**Selected crystals that contain silicon and their calculated density and mean nearest-neighbour distance**

For 16 crystals that contain silicon, the density and mean nearest-neighbour distance given here were obtained from calculations with Tersoff, performed in LAMMPS 22 Jul 2025. The mean atomic mass requires no calculation of the crystal, since it is fixed by the chemical formula.

```
crystal          mean atomic mass (u)  density (g/cm³)  mean nearest-neighbour distance (Å)
SiGe15 (P3m1)                    69.8              5.2                                2.439
SiGe4 (Imma)                     63.7              4.8                                2.422
SiGe3 (Imm2)                     61.5              4.7                                2.402
SiGe2 (C222_1)                   57.8              4.7                                2.439
Si3Ge5 (Pmm2)                    55.9              4.3                                2.405
Si3Ge5 (Pm)                      55.9              4.3                                2.399
Si5Ge3 (Pmm2)                    44.8              3.5                                2.376
Si9Ge5 (C2)                      44.0              3.5                                2.373
Si11Ge5 (Pm)                     42.0              3.4                                2.368
Si11Ge3 (Imm2)                   37.6              3.0                                2.367
Si9Ge (Cm)                       32.5              2.7                                2.356
Si9C (I-4)                       26.5              2.5                                2.126
Si7C (P-43m)                     26.1              2.6                                2.080
SiO2 (P4_12_12)                  20.0              2.2                                1.637
SiO2 (P2_13)                     20.0              2.1                                1.638
SiC3 (Imm2)                      16.0              3.2                                1.623
```

The highest density in the table belongs to SiGe15, with 5.2 g/cm³. The lowest density is that of SiO2 (P2_13), with 2.1 g/cm³. The table shows a tendency for the density to increase along with the mean atomic mass, such that crystals with a higher mean atomic mass mostly have a higher density. One deviation concerns Si9C and SiC3. The mean atomic mass is higher for Si9C, at 26.5 u against 16.0 u, but the density of Si9C, 2.5 g/cm³, is lower than that of SiC3, 3.2 g/cm³. Although the atoms of Si9C are heavier, it is the less dense of the two, because they occupy more space: a volume per atom of 17.41 Å³ against 8.42 Å³ for SiC3. Since density equals the mean atomic mass divided by the volume per atom, this larger volume accounts for the result.